# Calculated band gaps of crystals of two elements

Using GPAW with HSE06@PBE, the band gaps were computed for 11 crystals of two elements. The table below summarises the results. Before these calculations, the structures had been relaxed using PBEsol. No calculation was needed for the mean atomic mass, which was derived from the formula of each crystal.

```json
[
  {"crystal": "Rb2O", "structure": "antifluorite", "band gap (eV)": 2.956, "mean atomic mass (u)": 62.31},
  {"crystal": "PtAs2", "structure": "Pa-3", "band gap (eV)": 0.595, "mean atomic mass (u)": 114.97},
  {"crystal": "SiO2", "structure": "Pccn", "band gap (eV)": 7.473, "mean atomic mass (u)": 20.03},
  {"crystal": "BeO", "structure": "zinc blende", "band gap (eV)": 8.723, "mean atomic mass (u)": 12.51},
  {"crystal": "Al2S3", "structure": "Cc", "band gap (eV)": 3.953, "mean atomic mass (u)": 30.03},
  {"crystal": "Ca2Si", "structure": "Pnma", "band gap (eV)": 0.675, "mean atomic mass (u)": 36.08},
  {"crystal": "Au2S", "structure": "Pn-3m", "band gap (eV)": 2.568, "mean atomic mass (u)": 142.00},
  {"crystal": "LiCl", "structure": "rock salt", "band gap (eV)": 7.877, "mean atomic mass (u)": 21.20},
  {"crystal": "RuP4", "structure": "P-1", "band gap (eV)": 1.947, "mean atomic mass (u)": 44.99},
  {"crystal": "ZrS2", "structure": "Fd-3m", "band gap (eV)": 1.323, "mean atomic mass (u)": 51.78},
  {"crystal": "Sb2O3", "structure": "Pccn", "band gap (eV)": 2.800, "mean atomic mass (u)": 58.30}
]
```

On the whole, where the mean atomic mass was higher, the band gap was smaller. This tendency did not hold for Rb2O and Ca2Si. Although Rb2O had the higher mean atomic mass (62.31 u against 36.08 u), its band gap of 2.956 eV was larger than the 0.675 eV of Ca2Si. The largest band gap in the table was that of BeO (8.723 eV), and the smallest was that of PtAs2 (0.595 eV). Splitting the table gave a mean band gap of 5.488 eV for the 4 crystals that contain oxygen and of 2.705 eV for the others.